**Calculated maximum shift of a host atom and outward shift of the neighbours of point defects in crystals that contain carbon**

For 13 point defects in crystals that contain carbon, the table gives the maximum shift of a host atom and outward shift of the neighbours as calculated with MACE-MPA-0+D3(BJ) in MACE.

```
crystal   crystal structure                                            defect  max. shift of a host atom (Å)  mean outward shift of neighbours (Å)
SiC                  P6_3mc        Si vacancy (site 2 of 2), cell of 31 atoms                          0.178                                  0.14
SiSnC2                 P3m1        Sn vacancy (site 1 of 3), cell of 35 atoms                          0.184                                  0.06
CdCO3                  R-3c                       O vacancy, cell of 29 atoms                          0.533                                 −0.15
ZnCO3                  R-3c                      Zn vacancy, cell of 39 atoms                          0.164                                  0.12
SrMg2CS                P3m1                       S vacancy, cell of 29 atoms                          0.304                                 −0.13
Si3CO8                   C2         O vacancy (site 2 of 4), cell of 23 atoms                          0.586                                 −0.31
ZnCdC2O6                R-3                       C vacancy, cell of 39 atoms                          0.215                                 −0.19
Si4SnC5                P3m1         C vacancy (site 2 of 5), cell of 29 atoms                          0.169                                 −0.12
HfSiC2                 P3m1        Hf vacancy (site 1 of 3), cell of 35 atoms                          0.159                                 −0.10
Al2TeC                  R3m        Al vacancy (4-fold site), cell of 27 atoms                          0.287                                  0.29
AgCNO                  Cmcm                       N vacancy, cell of 31 atoms                          1.429                                 −0.63
Si5SnC6                P3m1  C-on-Si antisite (site 3 of 5), cell of 48 atoms                          0.214                                 −0.20
K2CaC2O6               R-3m                       O vacancy, cell of 32 atoms                          0.361                                 −0.29
```

The outward shift of the neighbours ranges from −0.63 Å for the N vacancy in AgCNO to 0.29 Å for the Al vacancy in Al2TeC. The maximum shift of a host atom mostly decreases as the outward shift of the neighbours increases: a larger outward shift of the neighbours usually comes with a smaller maximum shift of a host atom. The tendency does not hold for the Al vacancy in Al2TeC and the C vacancy in Si4SnC5. With an outward shift of the neighbours of 0.29 Å, the Al vacancy in Al2TeC exceeds the C vacancy in Si4SnC5 (−0.12 Å) in this respect, but its maximum shift of a host atom of 0.287 Å is larger than that of the C vacancy in Si4SnC5, which is 0.169 Å. Averaged over the 6 crystals that contain oxygen, the outward shift of the neighbours is −0.24 Å, compared with −0.01 Å for the rest.